# Band gap, volume per atom and density across crystals of three elements

The table lists band gap, volume per atom and density for 11 crystals of three elements, calculated with PW91 in SIESTA 5.4.2.

```
crystal,band gap (eV),volume per atom (Å³),density (g/cm³)
Mg8SeS7 (P3m1),2.67,24.08,2.145
VAlO4 (I-4m2),0.52,10.43,3.767
Al3Sb2As (I-4m2),0.93,28.23,3.915
MgCdTe2 (R3m),1.29,35.58,4.573
ZnGa2Se4 (I-4),1.39,24.92,4.956
NaNbO2 (P3m1),0.00,11.72,5.237
In2AsP (R-3m),0.00,23.05,6.043
Ga2InN3 (P3m1),0.34,13.38,6.127
Cd8Se5S3 (C2/m),0.00,22.56,6.396
AlCu2Ag (P3m1),0.00,14.20,7.659
Hg2SeS (R-3m),0.00,23.18,9.172
```

Where the band gap is larger, the density is mostly lower. One exception is ZnGa2Se4 compared with VAlO4: its band gap is larger (1.39 eV against 0.52 eV), but its density is higher (4.956 g/cm³ against 3.767 g/cm³).

The band gaps here come from PW91, which usually gives smaller values than measurement.